### Calculated maximum atomic spin moment and maximum gap near the Fermi level of point defects in crystals that contain magnesium

The maximum atomic spin moment and maximum gap near the Fermi level given here for 10 point defects in crystals that contain magnesium were calculated, with rSCAN as the method and VASP 6.6.1 as the code. The relaxation of the structures was carried out with r2SCAN, before the calculations reported here.

| crystal | crystal structure | defect | max. spin moment of an atom (μB) | max. gap near the Fermi level (eV) |
|---|---|---|---|---|
| MgZnO2 | Cm | Mg vacancy (site 1 of 3), cell of 35 atoms | 0.3 | 2.4 |
| MgSe2 | Pa-3 | I-doped, cell of 24 atoms | 0.4 | 0.8 |
| MgGeO3 | R-3 | Mn-doped, cell of 40 atoms | 4.5 | 2.3 |
| MgTe | NiAs type | Bi-doped, cell of 48 atoms | 0.2 | 0.9 |
| MgO2 | Pa-3 | B-doped, cell of 48 atoms | 0.1 | 2.3 |
| Mg5ZnO6 | C2/m | Mg vacancy (site 3 of 3), cell of 23 atoms | 0.3 | 4.5 |
| MgCr2O4 | I4_1/amd | H interstitial, cell of 29 atoms | 3.5 | 0.9 |
| MgZnCd2S4 | P3m1 | Zn vacancy, cell of 31 atoms | 0.4 | 1.7 |
| Mg2Zr3O8 | P6_3mc | Mg-on-Zr antisite, cell of 26 atoms | 0.7 | 2.9 |
| MgSiN2 | I-42d | Si-on-N antisite, cell of 32 atoms | 0.2 | 0.7 |

We see no clear connection between the maximum atomic spin moment and the maximum gap near the Fermi level among these crystals. Of all entries, the Mg vacancy in Mg5ZnO6 has the largest maximum gap near the Fermi level (4.5 eV), while the Si-on-N antisite in MgSiN2 has the smallest (0.7 eV).